### Maximum gap near the Fermi level, outward shift of the neighbours, maximum shift of a host atom and defect formation energy of point defects in crystals that contain tellurium

The table below lists the maximum gap near the Fermi level, outward shift of the neighbours, maximum shift of a host atom and defect formation energy of 7 point defects in crystals that contain tellurium, all calculated with PBE+D3(BJ) in VASP.

| crystal | crystal structure | defect | max. gap near the Fermi level (eV) | mean outward shift of neighbours (Å) | max. shift of a host atom (Å) | defect formation energy (eV) |
|---|---|---|---|---|---|---|
| Mo2TeSe3 | P-3m1 | Te vacancy, cell of 35 atoms | 0.2 | -0.1 | 0.063 | 2.3 |
| BiSb3Te4Se2 | R3m | Te vacancy (site 4 of 4), cell of 29 atoms | 0.3 | -0.2 | 0.240 | 1.7 |
| Ga4Te3S | P3m1 | S-on-Te antisite (site 3 of 3), −2% biaxial strain in the (0001) plane, cell of 32 atoms | 0.5 | -0.1 | 0.095 | -0.9 |
| Sb2TeSeS | R3m | Se-on-S antisite, cell of 35 atoms | 0.4 | 0.1 | 0.058 | 0.2 |
| Mo4Te2Se5S | Pm | S-on-Te antisite (site 1 of 2), cell of 24 atoms | 0.6 | -0.1 | 0.054 | -1.3 |
| Bi3SbTe6 | R3m | Te vacancy (site 5 of 6), cell of 29 atoms | 0.3 | -0.2 | 0.333 | 1.9 |
| BiSbTeSe2 | R3m | Sb-on-Te antisite, cell of 35 atoms | 0.4 | -0.1 | 0.096 | 1.1 |

Of all the crystals listed, the S-on-Te antisite in Mo4Te2Se5S has the largest maximum gap near the Fermi level (0.6 eV) and the Te vacancy in Mo2TeSe3 the smallest (0.2 eV). The maximum gap near the Fermi level and the defect formation energy tend to run against each other. Where the maximum gap near the Fermi level is larger, the defect formation energy is mostly lower. Each defect is neutral, and its energy is for atoms exchanged with the pure elements.